Here we have 11 crystals of two elements. Their mean nearest-neighbour distance and density were computed with optB88-vdW, using SIESTA 5.4.2. Unlike the other columns, the mean atomic mass needs no calculation, since the formula fixes it.

```
crystal,structure,mean atomic mass (u),mean nearest-neighbour distance (Å),density (g/cm³)
TlBr,CsCl type,142.1,3.4720,7.3
SbSe2,C2/c,93.2,2.7618,5.4
SbBr3,C2/m,90.4,2.8700,4.4
Si5Sn7,C2,80.9,2.5902,4.5
YCu5,P6/mmm,67.8,2.5586,7.7
Nb2N,P-31m,66.6,2.1694,8.1
InN,zinc blende,64.4,2.1974,6.5
Mg3Sb2,C2/m,63.3,2.9057,3.9
AlCo3,Cu3Au type,50.9,2.5281,7.4
GeO,P4/nmm,44.3,2.1184,4.8
MgO,P4/mmm,20.2,2.0060,2.2
```

There is a clear tendency in the table for a larger mean nearest-neighbour distance to come with a higher mean atomic mass. Look at Mg3Sb2 and Si5Sn7 to see that the rule is not strict: Mg3Sb2 has a larger mean nearest-neighbour distance (2.9057 Å against 2.5902 Å), but a lower mean atomic mass (63.3 u against 80.9 u).